We ran PET-OMat-S calculations in UPET 0.3.1 on 8 crystals that contain aluminium, and what you see in the table are the resulting mean nearest-neighbour distance, estimated Vickers hardness and Poisson's ratio.

```
crystal             mean nearest-neighbour distance (Å)  estimated Vickers hardness (GPa)  Poisson's ratio
Al3Ga2In3P3N5 (Cm)                                2.080                               8.2             0.28
Al3GaInP5 (R3m)                                   2.396                               6.6             0.26
Al7As5P2 (R3m)                                    2.438                               6.2             0.26
Al4InAs2P3 (Cm)                                   2.426                               6.0             0.26
Al6SbAs5 (Cm)                                     2.496                               5.7             0.26
Al5SbAs3P (R3m)                                   2.472                               5.6             0.26
Al3Sb2As (I-4m2)                                  2.605                               4.7             0.26
AlGaIn2As4 (Pmm2)                                 2.563                               4.5             0.27
```

For estimated Vickers hardness, the two ends are Al3Ga2In3P3N5 at 8.2 GPa and AlGaIn2As4 at 4.5 GPa. Now compare mean nearest-neighbour distance with estimated Vickers hardness: crystals with a larger mean nearest-neighbour distance mostly have a lower estimated Vickers hardness. If you compare Al7As5P2 with Al4InAs2P3, it goes against the trend. Al7As5P2 has the larger mean nearest-neighbour distance (2.438 Å against 2.426 Å), and still its estimated Vickers hardness (6.2 GPa) is higher than that of Al4InAs2P3 (6.0 GPa). The 5 crystals that contain phosphorus have a mean estimated Vickers hardness of 6.5 GPa, and the rest have one of 5.0 GPa.